The values in the table come from WC calculations in SIESTA and give the gap between filled and empty levels and maximum atomic spin moment of 9 point defects in crystals that contain oxygen. The crystal structures come from an earlier relaxation with PBEsol.

```
crystal,crystal structure,defect,gap between filled and empty levels (eV),max. spin moment of an atom (μB)
Ba2TiMnO6,Fm-3m,"Pb-doped, cell of 40 atoms",0.920,2.52
HfO2,P4_2/nmc,"Cu-doped, cell of 24 atoms",0.345,0.94
SiO2,P4_2/mnm,"N-doped, cell of 24 atoms",0.655,0.75
AlInCu2O4,P-6m2,12.5% N,0.000,0.49
MgGeO3,R-3,"Mg vacancy, cell of 39 atoms",0.016,0.30
Cs6CuAuO2,P-6m2,"Cs vacancy (site 2 of 2), cell of 29 atoms",0.049,0.24
Ba2LaTaO6,R-3,"Ba vacancy, cell of 39 atoms",0.000,0.19
ZnCdGe2O6,R3,"Zn vacancy, cell of 39 atoms",0.000,0.14
LiTaO3,R3c,"Li vacancy, cell of 39 atoms",0.000,0.12
```

On the whole, the maximum atomic spin moment rises with the gap between filled and empty levels, with some exceptions. The Cs vacancy in Cs6CuAuO2 and AlInCu2O4 with 12.5% N go against this tendency: the Cs vacancy in Cs6CuAuO2 has the larger gap between filled and empty levels (0.049 eV against 0.000 eV), yet its maximum atomic spin moment is smaller (0.24 μB against 0.49 μB).